Lattice parameter c, mean nearest-neighbour distance and density for a set of crystals of space group P6_222 that contain silicon

Calculations with PET-OMAD-S in UPET gave the lattice parameter c, mean nearest-neighbour distance and density of the 9 crystals of space group P6_222 that contain silicon in this table.

| crystal | c (Å) | mean nearest-neighbour distance (Å) | density (g/cm³) |
|---|---|---|---|
| SiO2 | 5.5708 | 1.617 | 2.4 |
| TiSi2 | 6.4871 | 2.545 | 4.2 |
| VSi2 | 6.3198 | 2.472 | 4.8 |
| CrSi2 | 6.3171 | 2.454 | 5.2 |
| NbSi2 | 6.5670 | 2.571 | 5.7 |
| MoSi2 | 6.5663 | 2.551 | 6.4 |
| TaSi2 | 6.5516 | 2.565 | 9.2 |
| WSi2 | 6.6079 | 2.563 | 10.0 |
| SrPt2Si | 7.2135 | 2.548 | 10.6 |

- As a tendency, the mean nearest-neighbour distance is larger where the lattice parameter c is larger.
- An exception: SrPt2Si has a larger lattice parameter c than TaSi2 (7.2135 Å against 6.5516 Å), and still its mean nearest-neighbour distance of 2.548 Å is smaller than that of TaSi2, 2.565 Å.
- NbSi2 has the largest mean nearest-neighbour distance in the table, 2.571 Å. SiO2 has the smallest mean nearest-neighbour distance, 1.617 Å.
- The mean nearest-neighbour distance grows at every step along CrSi2 2.454 Å, MoSi2 2.551 Å, WSi2 2.563 Å, where one element moves down its group.